# Calculated distance to the site's neighbours, substitution energy and change in volume per atom of point defects in crystals that contain antimony

The table below lists the distance to the site's neighbours, substitution energy and change in volume per atom of 12 point defects in crystals that contain antimony, calculated with PBE+D3(BJ) in VASP 6.6.1.

| crystal | crystal structure | defect | mean distance to neighbours (Å) | substitution energy (eV) | change in volume (%) |
|---|---|---|---|---|---|
| Sb2As2Te3Se3 | R3m | I-doped, cell of 30 atoms | 3.12 | 0.341 | 1.6 |
| Sb4Se3S3 | Pmc2_1 | Te-doped, cell of 40 atoms | 3.08 | 0.447 | 0.8 |
| Sb2TeSeS | R3m | Cl-doped, −1.5% biaxial strain in the (0001) plane, cell of 35 atoms | 3.01 | 0.314 | 1.0 |
| Sb4Te3Se3 | P-1 | Sn-doped, cell of 30 atoms | 3.01 | −0.255 | −0.7 |
| BiSbTe2Se | R3m | S-doped, cell of 35 atoms | 2.98 | −0.094 | −0.4 |
| Bi2Sb4Te9 | P-1 | Se-doped, cell of 30 atoms | 2.87 | −0.198 | −0.9 |
| BiSbTe3 | R3m | Ti-doped, cell of 35 atoms | 2.85 | −0.482 | −1.4 |
| SbSI | Pnma | Cl-doped, cell of 24 atoms | 2.85 | 0.500 | 1.2 |
| Sb2Te2S | P3m1 | Se-doped, cell of 45 atoms | 2.84 | 0.043 | 0.6 |
| Bi3SbTe6 | R3m | P-doped, cell of 30 atoms | 2.74 | 1.195 | −2.2 |
| Sb2TeSe2 | R3m | As-doped, cell of 35 atoms | 2.74 | 0.684 | −1.4 |
| Sb4SeS5 | Cm | Ti-doped, cell of 30 atoms | 2.52 | −2.304 | −1.2 |

Sorting the table by change in volume per atom shows the distance to the site's neighbours generally increasing as well, with some exceptions. The tendency does not hold for Cl-doped SbSI and Sn-doped Sb4Te3Se3. The change in volume per atom is 1.2 % for Cl-doped SbSI and −0.7 % for Sn-doped Sb4Te3Se3, while the distance to the site's neighbours is 2.85 Å and 3.01 Å respectively, so the distance to the site's neighbours of Cl-doped SbSI is smaller. At 3.12 Å, the distance to the site's neighbours of I-doped Sb2As2Te3Se3 is the largest in the set. At the other end, Ti-doped Sb4SeS5 has a distance to the site's neighbours of 2.52 Å. Each defect is neutral, and its energy assumes that atoms are exchanged with the pure elements.